For 9 films with (100) faces, the table gives the surface energy, electron affinity, mean nearest-neighbour distance and band gap that PBEsol calculations in GPAW 26.7.0 yield.

```
crystal	crystal structure	film	surface energy (J/m²)	electron affinity (eV)	mean nearest-neighbour distance (Å)	band gap (eV)
VBS4(100)	I-4	5.0 Å	-0.03	5.451	1.98	0.43
ZnP2(100)	Pna2_1	18.4 Å	0.62	3.716	2.23	1.33
LiGaS2(100)	Pmn2_1	5.7 Å	0.45	3.941	2.24	2.20
Al3AsP2(100)	Imm2	3.9 Å	0.76	3.819	2.32	2.09
Al2InP3(100)	I-4m2	7.9 Å	0.88	4.331	2.38	1.18
LiAlBr4(100)	Cmmm	8.4 Å	0.36	4.709	2.42	1.47
Al2In3As5(100)	Imm2	8.4 Å	0.63	4.024	2.51	1.12
BaClF(100)	P4/nmm	4.3 Å	0.36	1.630	2.69	5.63
Sc2GeTe4(100)	I-4m2	8.8 Å	0.36	4.212	2.79	0.47
```

The electron affinity and the band gap tend to move in opposite directions: a larger electron affinity usually comes with a smaller band gap. The tendency does not hold for LiAlBr4(100) and Al2In3As5(100). Although LiAlBr4(100) has a larger electron affinity (4.709 eV against 4.024 eV), its band gap is larger than that of Al2In3As5(100) (1.47 eV against 1.12 eV). Of all entries, BaClF(100) has the largest band gap, at 5.63 eV, and VBS4(100) the smallest band gap, at 0.43 eV.